# Mean nearest-neighbour distance, lattice parameter b and minimum direct gap: results for crystals of space group P-1

This table covers 8 crystals of space group P-1. Listed are mean nearest-neighbour distance, lattice parameter b and minimum direct gap, calculated at the PBE+D3(BJ) level with VASP.

```
crystal,mean nearest-neighbour distance (Å),b (Å),minimum direct gap (eV)
NaH4C3N3O4,1.22,9.1251,4.60
KBH8O7,1.17,7.1940,3.95
IO3,1.87,6.7961,1.86
HgSbS3,2.39,6.5221,0.91
VAsO5,1.68,6.3415,1.44
Hf3Se2S4,2.56,6.2956,1.28
MnS2,2.21,6.0695,0.31
Ge3Se2S4,2.43,6.0222,0.47
```

The table shows a tendency for minimum direct gap to be larger where lattice parameter b is larger. HgSbS3 and VAsO5 do not fit this pattern. Lattice parameter b is larger for HgSbS3 (6.5221 Å against 6.3415 Å), while its minimum direct gap is smaller (0.91 eV against 1.44 eV).

Of all entries, NaH4C3N3O4 shows the largest minimum direct gap and MnS2 the smallest: 4.60 eV against 0.31 eV. The 4 entries that contain sulfur have an average minimum direct gap of 0.74 eV, compared with 2.96 eV for all other entries.